**A computational survey of maximum gap near the Fermi level and maximum atomic spin moment in oxygen vacancies**

The table lists the maximum gap near the Fermi level and maximum atomic spin moment of 10 oxygen vacancies, calculated at the r2SCAN level with the unnamed plane-wave code. The crystal structures entering these calculations had been optimized with PBEsol.

\begin{tabular}{lrrrr}
\hline
crystal & crystal structure & defect & max. gap near the Fermi level (eV) & max. spin moment of an atom (μB) \\
\hline
Li2V2MnFeO8 & C2/m & O vacancy (next to 1 Li, 1 Mn and 1 V), cell of 41 atoms & 0.5 & 3.9 \\
LaFeBi2O6 & R3 & O vacancy (4-fold site), cell of 29 atoms & 0.6 & 3.6 \\
BaTiO3 & P4mm & O vacancy (next to 1 Ti), cell of 29 atoms & 2.3 & 0.2 \\
ZrHfTi2O8 & C222 & O vacancy (next to 2 Ti and 1 Zr), cell of 35 atoms & 2.9 & 0.2 \\
TiNiO3 & R-3 & O vacancy, cell of 39 atoms & 1.2 & 1.6 \\
Fe2TeSO8F2 & C2 & O vacancy (site 3 of 4), cell of 27 atoms & 1.2 & 3.9 \\
CsNbWO6 & Imma & O vacancy (next to 2 Nb), cell of 35 atoms & 2.6 & 0.2 \\
Li2MnO3 & C2/m & O vacancy (site 2 of 2), cell of 35 atoms & 1.8 & 2.9 \\
Ca2Ti2MnO8 & C2/m & O vacancy (next to 2 Ti), cell of 25 atoms & 1.4 & 3.7 \\
MgCoO2 & Pc & O vacancy (next to 3 Co and 1 Mg), cell of 31 atoms & 1.0 & 2.3 \\
\hline
\end{tabular}

The maximum gap near the Fermi level ranges from 0.5 eV for the O vacancy in Li2V2MnFeO8 to 2.9 eV for the O vacancy in ZrHfTi2O8. The data indicate an inverse tendency: where the maximum gap near the Fermi level is larger, the maximum atomic spin moment is mostly smaller. A counterexample is given by the O vacancy in Ca2Ti2MnO8 and the O vacancy in MgCoO2. With a maximum gap near the Fermi level of 1.4 eV, the O vacancy in Ca2Ti2MnO8 exceeds the O vacancy in MgCoO2 (1.0 eV) in this respect, but its maximum atomic spin moment, 3.7 μB, is larger than the 2.3 μB found for the O vacancy in MgCoO2.